Minimum direct gaps of crystals that contain oxygen

For 10 crystals that contain oxygen, the table gives the minimum direct gaps as obtained from LDA calculations carried out with GPAW. The crystal structures used here had been relaxed beforehand with r2SCAN. The mean atomic mass in the table is not a result of the calculations but follows directly from the chemical formula.

| crystal | structure | mean atomic mass (u) | minimum direct gap (eV) |
|---|---|---|---|
| GaPO4 | I-4 | 27.4 | 4.996 |
| KLaTi2O6 | P4/mmm | 37.0 | 1.997 |
| CaZn3O4 | Amm2 | 37.5 | 1.161 |
| Ca3WO6 | R-3 | 40.0 | 3.296 |
| GaAgO2 | R-3m | 52.4 | 1.852 |
| LiBiO3 | R-3c | 52.8 | 0.861 |
| Hf2GeO6 | Immm | 58.4 | 0.952 |
| PbTeO3 | P2_1/m | 76.6 | 2.448 |
| Hf2SnPb3O9 | Amm2 | 82.8 | 2.803 |
| WPb2O5 | C2/m | 84.8 | 3.017 |

Of the crystals listed, GaPO4 has the largest minimum direct gap, 4.996 eV, and LiBiO3 the smallest, 0.861 eV. No clear trend links the mean atomic mass to the minimum direct gap among the entries listed.